Density and volume per atom of crystals that contain silver

Below are 13 crystals that contain silver with their density and volume per atom, calculated with PBE using the unnamed code.

| crystal | density (g/cm³) | volume per atom (Å³) |
|---|---|---|
| CoAgO2 (P6_3/mmc) | 7.3 | 11.2 |
| FeAgO2 (Cmcm) | 6.4 | 12.7 |
| Li4CuAgAs2 (R3m) | 4.9 | 14.7 |
| NaAgO (R3m) | 5.1 | 16.0 |
| VAgO3 (C2/c) | 4.3 | 16.1 |
| Al4CuAg (Cmme) | 4.7 | 16.4 |
| AgAu2Pd (F-43m) | 14.6 | 17.3 |
| Al3Ag2 (P-3m1) | 5.4 | 18.2 |
| Ag3HBr2 (P-3m1) | 6.8 | 19.7 |
| CaAg4As2 (R-3m) | 7.3 | 20.3 |
| CaAgAs (P-62m) | 5.7 | 21.8 |
| BaSrAg4As4 (I4_1/amd) | 6.8 | 23.4 |
| AlGaAg2Se4 (Aem2) | 5.1 | 25.8 |

Sorting by density leaves the volume per atom scattered without a visible pattern. A quick rule: density equals the mean atomic mass divided by the volume per atom. Multiply by 1.6605 to go from u per Å³ to g/cm³. AlGaAg2Se4 has the largest volume per atom in the table, at 25.8 Å³. CoAgO2 has the smallest volume per atom, at 11.2 Å³.